Below are 8 crystals that contain calcium with their electron mean free path at 300 K, product of resistivity and mean free path and volume per atom, as calculated using the unnamed code with PBEsol.

| crystal | electron mean free path at 300 K (nm) | resistivity × mean free path (×10⁻¹⁶ Ω m²) | volume per atom (Å³) |
|---|---|---|---|
| CaSn (Cmcm) | 7.7 | 25.77 | 29.3 |
| CaGe (Cmcm) | 8.4 | 24.41 | 24.0 |
| Ca3MgO (Pm-3m) | 8.6 | 17.34 | 23.8 |
| CaMg3 (Fm-3m) | 11.2 | 14.15 | 25.5 |
| CaCu2Ge2 (I4/mmm) | 12.5 | 12.18 | 16.9 |
| CaNi2P2 (I4/mmm) | 11.0 | 12.13 | 13.8 |
| CaZn5 (P6/mmm) | 10.7 | 11.87 | 16.7 |
| CaPt2 (cubic Laves) | 4.7 | 10.81 | 18.3 |

Product of resistivity and mean free path and volume per atom tend to rise together here, with some exceptions. Against the tendency, CaNi2P2 shows a larger product of resistivity and mean free path than CaPt2 (12.13 ×10⁻¹⁶ Ω m² vs. 10.81 ×10⁻¹⁶ Ω m²), while its volume per atom is smaller (13.8 Å³ vs. 18.3 Å³).